### Table: gap between filled and empty levels, maximum shift of a host atom and outward shift of the neighbours of point defects in crystals that contain molybdenum

For 21 point defects in crystals that contain molybdenum, we calculated the gap between filled and empty levels, maximum shift of a host atom and outward shift of the neighbours with rVV10, using the unnamed code. The results are collected in the following table.

```
crystal     crystal structure                                                                 defect  gap between filled and empty levels (eV)  max. shift of a host atom (Å)  mean outward shift of neighbours (Å)
W3MoS8                  P-6m2                       Mo-on-W antisite (site 2 of 2), cell of 36 atoms                                       0.8                          0.005                                 0.001
MoSeS                    Pnma                                     Se-on-S antisite, cell of 24 atoms                                       0.8                          0.039                                 0.023
WMoTe2Se2               P-6m2                                     W-on-Mo antisite, cell of 24 atoms                                       0.6                          0.004                                 0.004
W2Mo2Se5S3               P3m1                       Mo-on-W antisite (site 1 of 2), cell of 36 atoms                                       0.6                          0.008                                 0.001
Mo2Te3Se                 P3m1                      Se-on-Te antisite (site 1 of 3), cell of 24 atoms                                       0.5                          0.044                                −0.044
MoSe2                     R3m                             Se vacancy (site 1 of 2), cell of 35 atoms                                       0.5                          0.105                                −0.031
MoTe2                     R3m                             Te vacancy (site 1 of 2), cell of 35 atoms                                       0.4                          0.168                                −0.074
Mo2SeS3                    Pm                              S vacancy (site 1 of 3), cell of 35 atoms                                       0.4                          0.094                                −0.010
MoTeS                      Cm                              S vacancy (site 3 of 3), cell of 26 atoms                                       0.4                          0.083                                −0.013
WMo3S8                   Imm2                              S vacancy (site 4 of 4), cell of 23 atoms                                       0.4                          0.050                                −0.040
WMoTe4                   C2/m                             Te vacancy (site 1 of 4), cell of 23 atoms                                       0.4                          0.205                                −0.162
Mo2SBr2                  Cmcm                       Br-on-S antisite (6-fold site), cell of 30 atoms                                       0.0                          0.156                                 0.102
Mo2TeS3                  P3m1                                    Mo-on-Te antisite, cell of 24 atoms                                       0.0                          0.079                                −0.059
MoO3                   P2_1/m                              O vacancy (site 2 of 3), cell of 31 atoms                                       0.0                          0.200                                 0.009
Mo2Te2SeS                  Cm                             Te vacancy (site 4 of 4), cell of 23 atoms                                       0.0                          0.079                                −0.046
WMo3Te7S                   Cm                             Te vacancy (site 3 of 7), cell of 23 atoms                                       0.0                          0.149                                −0.109
WMoTe2S2                P-6m2  W vacancy, −1.6% biaxial strain in the (0001) plane, cell of 23 atoms                                       0.0                          0.302                                −0.102
WMoTe3S                  P3m1                                      S-on-W antisite, cell of 24 atoms                                       0.0                          0.287                                 0.138
WMo3Te8                 P-6m2                      Mo-on-Te antisite (site 4 of 4), cell of 36 atoms                                       0.0                          0.150                                −0.150
WMo2Te4Se2              P-6m2                                           Mo vacancy, cell of 35 atoms                                       0.0                          0.248                                −0.078
W3MoTe4Se4                 Pm                             Te vacancy (site 2 of 4), cell of 23 atoms                                       0.0                          0.112                                −0.077
```

The maximum shift of a host atom is largest for the W vacancy in WMoTe2S2 (0.302 Å) and smallest for the W-on-Mo antisite in WMoTe2Se2 (0.004 Å). The maximum shift of a host atom and the gap between filled and empty levels tend to move in opposite directions: where the maximum shift of a host atom is larger, the gap between filled and empty levels is usually smaller. The Te vacancy in MoTe2 and the Mo-on-Te antisite in Mo2TeS3 go against this tendency. With a maximum shift of a host atom of 0.168 Å, the Te vacancy in MoTe2 is above the Mo-on-Te antisite in Mo2TeS3 (0.079 Å), while the gap between filled and empty levels of the Te vacancy in MoTe2, 0.4 eV, is larger than that of the Mo-on-Te antisite in Mo2TeS3, 0.0 eV.